Unnamed-code calculations at the PBE+D3(BJ) level provide the maximum gap near the Fermi level and substitution energy listed here for 15 point defects in crystals that contain indium.

```
crystal       crystal structure                                                              defect  max. gap near the Fermi level (eV)  substitution energy (eV)
Ga3In3Te4Se2                 Cm                                          Sb-doped, cell of 36 atoms                               0.201                      1.23
GaIn3Te2Se2                P3m1                                          Cl-doped, cell of 32 atoms                               0.208                      0.14
GaIn2Se3                     P1                                          Sn-doped, cell of 36 atoms                               0.208                      1.24
Ga3InSe3S                  P3m1                                          Sn-doped, cell of 32 atoms                               0.220                      0.98
InSbTe2S                    R3m                                          As-doped, cell of 35 atoms                               0.246                      0.77
GaInTeSe                     Cm                                          Bi-doped, cell of 32 atoms                               0.251                      1.25
Ga2In2TeSe3                  Cm   Br-doped, +1% biaxial strain in the (100) plane, cell of 32 atoms                               0.304                      0.57
GaInSe2                      Pm                                          Mg-doped, cell of 32 atoms                               0.315                     −0.07
InSe                   P6_3/mmc                                           S-doped, cell of 32 atoms                               0.385                     −0.22
In4Se3S                    P3m1                                           I-doped, cell of 32 atoms                               0.410                      0.83
In2TeSe                      P1                                           S-doped, cell of 32 atoms                               0.461                     −0.17
Ga3InSe2S2                 P3m1                                          Sn-doped, cell of 32 atoms                               0.469                      1.23
GaInS2                      R3m                                          Hg-doped, cell of 28 atoms                               0.673                      1.48
GaIn3Se3S                  P3m1  Sb-doped, −3% biaxial strain in the (0001) plane, cell of 32 atoms                               0.714                      2.46
Ga3InS4                    P3m1                                          Cd-doped, cell of 32 atoms                               0.954                      1.14
```

No clear relation between substitution energy and maximum gap near the Fermi level can be seen in this table. The 12 crystals that contain selenium have a mean maximum gap near the Fermi level of 0.345 eV, the others one of 0.624 eV. Maximum gap near the Fermi level ranges from 0.201 eV for Sb-doped Ga3In3Te4Se2 to 0.954 eV for Cd-doped Ga3InS4.

Here the defects carry no charge, and atoms are exchanged with the pure elements in computing their energies.